### Results for crystals of four elements: net spin moment per atom and volume per atom

For 10 crystals of four elements, the table shows net spin moment per atom and volume per atom. These are results of PBE+U calculations run in VASP 6.6.1.

```
crystal      structure  net moment per atom (μB)  volume per atom (Å³)
BaVBO4            Pnma                     0.000                 13.21
Li2MnRhF7         Ima2                     0.000                 13.30
Cr2Cu2Bi2O9     P2_1/c                     0.000                 14.82
CsK2Cr2F9        P-62c                     0.000                 17.52
KBaVO3            Cmce                     0.000                 18.93
BaNi2Si2O7        Cmcm                     0.000                 13.88
Na2Co2Ge2O7       Ama2                     0.000                 13.90
Ba2VNiO6         Fm-3m                     0.100                 12.96
Cs4MnGe2O7         P-1                     0.357                 23.65
Gd6Co6AsP16      I-43m                     1.457                 17.29
```

The volume per atom and the net spin moment per atom show no obvious connection here. CsK2Cr2F9 (17.52 Å³) and Gd6Co6AsP16 (17.29 Å³) are close in volume per atom, yet their net spin moment per atom values, 0.000 μB and 1.457 μB, differ clearly. At the top of the range in volume per atom stands Cs4MnGe2O7, with 23.65 Å³. At the bottom stands Ba2VNiO6, with 12.96 Å³.